# Calculated transverse speed of sound and elastic constant C12 of crystals that contain magnesium

The transverse speed of sound and elastic constant C12 of 15 crystals that contain magnesium were calculated with PBE in the unnamed plane-wave code, and the results are collected in the following table.

```
crystal	transverse speed of sound (km/s)	C12 (GPa)
MgPd3 (Cu3Au type)	2.1	116.51
Mg4Si3SnN8 (P3m1)	4.5	99.87
MgZn4S5 (R3m)	2.8	49.50
Mg3In (Cu3Au type)	2.3	27.27
MgZnGe2O6 (R3)	3.7	132.70
MgZnS2 (P4/mmm)	3.6	39.36
MgTiGeSnO6 (R3)	3.4	99.12
MgO (P6_3mc)	4.2	96.88
MgZnSe2 (P4/mmm)	2.7	38.08
MgPb2Te2Se (P-3m1)	1.8	27.34
MgCoO3 (R-3)	4.3	135.62
MgCuO3 (R-3)	3.8	118.26
MgGeO3 (R-3)	4.4	127.52
MgHfTlAg (F-43m)	1.7	64.83
MgZnCdTe3 (P3m1)	1.8	25.66
```

A higher transverse speed of sound is, for most entries, accompanied by a higher elastic constant C12. Compared with MgPd3, MgZnS2 combines a higher transverse speed of sound (3.6 km/s versus 2.1 km/s) with a lower elastic constant C12 (39.36 GPa versus 116.51 GPa), contrary to the tendency stated above. Likewise, Mg4Si3SnN8 combines a higher transverse speed of sound than MgZnGe2O6 (4.5 km/s versus 3.7 km/s) with a lower elastic constant C12 (99.87 GPa versus 132.70 GPa). No crystal in the table exceeds the elastic constant C12 of MgCoO3 (135.62 GPa), and none falls below that of MgZnCdTe3 (25.66 GPa). Among the entries, 6 crystals contain oxygen. Their mean elastic constant C12 is 118.35 GPa, against 54.27 GPa for the rest of the table.